Calculated values of Fermi velocity and density of states near the Fermi level across crystals of the CsCl type that contain nickel

For 7 crystals of the CsCl type that contain nickel, the Fermi velocity and density of states near the Fermi level were calculated with LDA (VWN) using FLEUR MaX-R8.1, and the results are collected in the table below. The crystal structures were relaxed beforehand with PBE.

| crystal | mean Fermi velocity (×10⁵ m/s) | DOS within 0.2 eV of the Fermi level (states/eV per atom) |
|---|---|---|
| NiPt | 3.07 | 1.76 |
| FeNi | 2.47 | 1.72 |
| TiNi | 3.32 | 1.44 |
| MnNi | 3.48 | 0.80 |
| ZnNi | 4.76 | 0.60 |
| BeNi | 4.52 | 0.50 |
| AlNi | 7.36 | 0.42 |

The Fermi velocity and the density of states near the Fermi level broadly move in opposite directions: crystals with a higher Fermi velocity mostly show a lower density of states near the Fermi level. NiPt and FeNi go against this tendency. NiPt has the higher Fermi velocity (3.07 ×10⁵ m/s against 2.47 ×10⁵ m/s), yet its density of states near the Fermi level is higher (1.76 states/eV per atom against 1.72 states/eV per atom). The density of states near the Fermi level ranges from 0.42 states/eV per atom for AlNi to 1.76 states/eV per atom for NiPt.